Here you find calculated density, mean nearest-neighbour distance and minimum optical phonon frequency for 8 crystals that contain lanthanum. The method is PET-MAD-S 1.6, and the program is UPET.

| crystal | structure | density (g/cm³) | mean nearest-neighbour distance (Å) | min. optical phonon at Γ (cm⁻¹) |
|---|---|---|---|---|
| LaAlAsP | Pmm2 | 3.9 | 2.631 | -44.53 |
| LaAl3Ag | I4mm | 5.2 | 2.698 | 81.31 |
| LaYO3 | P3m1 | 6.1 | 2.334 | 106.75 |
| LaSc2Ga3N6 | P3m1 | 6.4 | 2.211 | -138.24 |
| LaAlO3 | I4/mcm | 6.6 | 2.031 | -48.99 |
| La4BiSb | I4mm | 7.3 | 3.316 | -59.84 |
| La2CdPd2 | P4/mbm | 8.1 | 2.959 | 42.08 |
| LaIr3Ge2 | P6/mmm | 13.4 | 2.643 | 45.67 |

The minimum optical phonon frequency spans from -138.24 cm⁻¹ for LaSc2Ga3N6 to 106.75 cm⁻¹ for LaYO3. Minimum optical phonon frequency and density seem unrelated in this set of crystals. Neither follows the other in a clear way.

Check the table for negative frequencies. Each one is an imaginary frequency. When you find one, the structure is not stable in this form.